Density of states near the Fermi level and maximum atomic spin moment of point defects in crystals that contain oxygen

These 16 point defects in crystals that contain oxygen are listed with their density of states near the Fermi level and maximum atomic spin moment, which we calculated with r2SCAN in the unnamed plane-wave code. Before these calculations, the structures had been relaxed with PBEsol.

| crystal | crystal structure | defect | DOS within 0.4 eV of the Fermi level (states/eV per atom) | max. spin moment of an atom (μB) |
|---|---|---|---|---|
| GdO | zinc blende | Zr-doped, cell of 32 atoms | 0.24 | 7.00 |
| Ti2MnFeO6 | R3 | Co-doped, cell of 40 atoms | 0.23 | 3.72 |
| KLaTaFeO6 | P4mm | O vacancy (site 2 of 4), cell of 29 atoms | 0.17 | 3.58 |
| MnCuO2 | C2/m | Cd-doped, cell of 36 atoms | 0.18 | 3.37 |
| MnInO3 | P6_3/mmc | In-on-Mn antisite, cell of 30 atoms | 0.07 | 3.23 |
| Al2Co3GeO8 | Imm2 | Co vacancy (4-fold site), cell of 27 atoms | 0.28 | 2.58 |
| V2CoO4 | spinel | O vacancy, cell of 27 atoms | 0.40 | 2.42 |
| Cr2GaAuO4 | C2/m | 12.5% Rh, −1% biaxial strain in the (001) plane | 0.12 | 2.36 |
| Al2NiO4 | spinel | Ni vacancy, cell of 27 atoms | 0.15 | 1.88 |
| Ni3O4 | Fd-3m | Cl-doped, cell of 28 atoms | 0.43 | 1.66 |
| Sr2CrO4 | I4/mmm | Al-doped, cell of 35 atoms | 0.32 | 1.47 |
| Sr2ZrRuO6 | I4/m | Sr vacancy, cell of 29 atoms | 0.12 | 1.42 |
| SrRuO3 | Imma | K-doped, cell of 30 atoms | 0.23 | 1.18 |
| Sr3ZrTiRuO9 | P3m1 | 11.1% La | 0.18 | 0.97 |
| NbVIr2O8 | Pmmm | N-doped, cell of 24 atoms | 0.39 | 0.87 |
| In2CuO4 | spinel | Ge-doped, cell of 28 atoms | 0.31 | 0.55 |

Sorting by maximum atomic spin moment does not put the density of states near the Fermi level in any recognisable order. Averaged over the 3 crystals that contain manganese, the density of states near the Fermi level is 0.16 states/eV per atom, against 0.26 states/eV per atom for the rest. Cl-doped Ni3O4 has the highest density of states near the Fermi level in the table, 0.43 states/eV per atom, while the In-on-Mn antisite in MnInO3 has the lowest, 0.07 states/eV per atom.